## Calculated Poisson's ratio and lattice parameter a of crystals of space group Pa-3 that contain selenium

This table summarises the Poisson's ratio and lattice parameter a of 7 crystals of space group Pa-3 that contain selenium. The values are not measured but were calculated with PET-OMAD-S in UPET 0.3.1.

| crystal | Poisson's ratio | a (Å) |
|---|---|---|
| NiSe2 | 0.303 | 5.83 |
| CoSe2 | 0.252 | 5.73 |
| RuSe2 | 0.216 | 5.91 |
| RhSe2 | 0.326 | 5.99 |
| OsSe2 | 0.244 | 5.93 |
| FeSe2 | 0.188 | 5.69 |
| CuSe2 | 0.363 | 6.04 |

The Poisson's ratio ranges from 0.188 for FeSe2 to 0.363 for CuSe2. As a rule, though with some exceptions, the crystals with a larger lattice parameter a are also those with a higher Poisson's ratio. One departure concerns RuSe2 and CoSe2. With a lattice parameter a of 5.91 Å, RuSe2 exceeds CoSe2 (5.73 Å), while its Poisson's ratio, at 0.216, is lower than that of CoSe2, at 0.252.